**Distance to the site's neighbours, density of states near the Fermi level and change in volume per atom for point defects in crystals that contain molybdenum**

This table collects calculated distance to the site's neighbours, density of states near the Fermi level and change in volume per atom for 12 point defects in crystals that contain molybdenum, obtained with PBEsol as implemented in the unnamed code.

| crystal | crystal structure | defect | mean distance to neighbours (Å) | DOS within 0.4 eV of the Fermi level (states/eV per atom) | change in volume (%) |
|---|---|---|---|---|---|
| NbMoN2 | P-6m2 | 6.25% C | 2.1917 | 0.368 | 0.20 |
| Nb2AlMo2C3 | P6_3/mmc | 6.25% W | 2.0714 | 0.459 | 0.01 |
| Ta5W4Mo | P4/mmm | Mn-doped, cell of 40 atoms | 2.7186 | 0.678 | −0.95 |
| MoP | WC type | Na-doped, cell of 36 atoms | 2.5262 | 0.389 | 1.26 |
| W2MoSi4Ge2 | Cm | Al-doped, cell of 27 atoms | 2.6524 | 0.197 | 0.53 |
| Mo5SiB2 | I4/mcm | 5% Cr | 2.3258 | 0.638 | −1.07 |
| Ti2MoSi6 | C222 | V-doped, cell of 36 atoms | 2.6089 | 0.321 | −0.46 |
| Nb2Co7Mo4 | R3m | 25% Fe | 2.5529 | 1.298 | −2.33 |
| Pt2WMo | Pmm2 | Cr-doped, cell of 32 atoms | 2.7378 | 0.673 | −0.68 |
| WMo2 | CdI2 type | Ta-doped, cell of 27 atoms | 2.7384 | 0.553 | 0.41 |
| TiMo3N4 | P-6m2 | Mn-doped, cell of 32 atoms | 2.1656 | 0.451 | −0.73 |
| ZrMoN2 | P-6m2 | 12.5% W | 2.1015 | 0.405 | 0.01 |

At 2.7384 Å, the distance to the site's neighbours of Ta-doped WMo2 is the largest in the table, while Nb2AlMo2C3 with 6.25% W has the smallest, 2.0714 Å. No clear connection between distance to the site's neighbours and density of states near the Fermi level appears in these data. Taking only the 3 crystals that contain nitrogen, the mean distance to the site's neighbours comes to 2.1529 Å. The remaining crystals give 2.5480 Å.